### Films that contain vanadium and their work function, surface energy, mean nearest-neighbour distance and density of states near the Fermi level

Each row is one of 11 films that contain vanadium, and the columns give its work function, surface energy, mean nearest-neighbour distance and density of states near the Fermi level as calculated with PBEsol using VASP.

```json
[
  {"crystal": "VN(11-20)", "crystal structure": "wurtzite", "film": "8.9 Å", "work function (eV)": 4.0, "surface energy (J/m²)": 1.77, "mean nearest-neighbour distance (Å)": 1.8473, "DOS within 0.2 eV of the Fermi level (states/eV per atom)": 0.801},
  {"crystal": "LiVO2(11-20)", "crystal structure": "R-3m", "film": "5.5 Å", "work function (eV)": 3.4, "surface energy (J/m²)": 1.30, "mean nearest-neighbour distance (Å)": 1.8890, "DOS within 0.2 eV of the Fermi level (states/eV per atom)": 0.100},
  {"crystal": "VC(11-20)", "crystal structure": "WC type", "film": "8.4 Å", "work function (eV)": 3.9, "surface energy (J/m²)": 2.81, "mean nearest-neighbour distance (Å)": 2.0011, "DOS within 0.2 eV of the Fermi level (states/eV per atom)": 0.632},
  {"crystal": "V3B2(100)", "crystal structure": "P4/mbm", "film": "5.7 Å", "work function (eV)": 4.2, "surface energy (J/m²)": 4.30, "mean nearest-neighbour distance (Å)": 2.0158, "DOS within 0.2 eV of the Fermi level (states/eV per atom)": 0.900},
  {"crystal": "TaVN(100)", "crystal structure": "P4/nmm", "film": "7.6 Å", "work function (eV)": 3.9, "surface energy (J/m²)": 3.31, "mean nearest-neighbour distance (Å)": 2.0391, "DOS within 0.2 eV of the Fermi level (states/eV per atom)": 0.749},
  {"crystal": "V4GaS8(001)", "crystal structure": "F-43m", "film": "9.5 Å", "work function (eV)": 5.1, "surface energy (J/m²)": 0.43, "mean nearest-neighbour distance (Å)": 2.2547, "DOS within 0.2 eV of the Fermi level (states/eV per atom)": 0.618},
  {"crystal": "ZrVNi4(100)", "crystal structure": "C2/m", "film": "11.7 Å", "work function (eV)": 4.8, "surface energy (J/m²)": 2.38, "mean nearest-neighbour distance (Å)": 2.4622, "DOS within 0.2 eV of the Fermi level (states/eV per atom)": 0.794},
  {"crystal": "TiVSi4(110)", "crystal structure": "F222", "film": "4.0 Å", "work function (eV)": 4.0, "surface energy (J/m²)": 2.11, "mean nearest-neighbour distance (Å)": 2.4837, "DOS within 0.2 eV of the Fermi level (states/eV per atom)": 0.678},
  {"crystal": "VNi2(001)", "crystal structure": "Immm", "film": "3.8 Å", "work function (eV)": 5.1, "surface energy (J/m²)": 3.10, "mean nearest-neighbour distance (Å)": 2.4972, "DOS within 0.2 eV of the Fermi level (states/eV per atom)": 2.034},
  {"crystal": "VIr(110)", "crystal structure": "P4/mmm", "film": "7.7 Å", "work function (eV)": 4.9, "surface energy (J/m²)": 3.39, "mean nearest-neighbour distance (Å)": 2.5944, "DOS within 0.2 eV of the Fermi level (states/eV per atom)": 1.330},
  {"crystal": "VMo3(010)", "crystal structure": "Cmmm", "film": "6.6 Å", "work function (eV)": 4.8, "surface energy (J/m²)": 3.17, "mean nearest-neighbour distance (Å)": 2.6104, "DOS within 0.2 eV of the Fermi level (states/eV per atom)": 1.106}
]
```

Crystals with a higher density of states near the Fermi level mostly have a higher surface energy as well. Not every pair follows this. For VN(11-20) and VC(11-20) the density of states near the Fermi level is 0.801 states/eV per atom and 0.632 states/eV per atom, and the surface energy is 1.77 J/m² and 2.81 J/m², so VN(11-20) has the higher density of states near the Fermi level but the lower surface energy. The same happens with VNi2(001) and V3B2(100): the density of states near the Fermi level of VNi2(001) is higher (2.034 states/eV per atom against 0.900 states/eV per atom), but its surface energy of 3.10 J/m² is lower than the 4.30 J/m² of V3B2(100). The highest density of states near the Fermi level in the table belongs to VNi2(001) (2.034 states/eV per atom), the lowest to LiVO2(11-20) (0.100 states/eV per atom).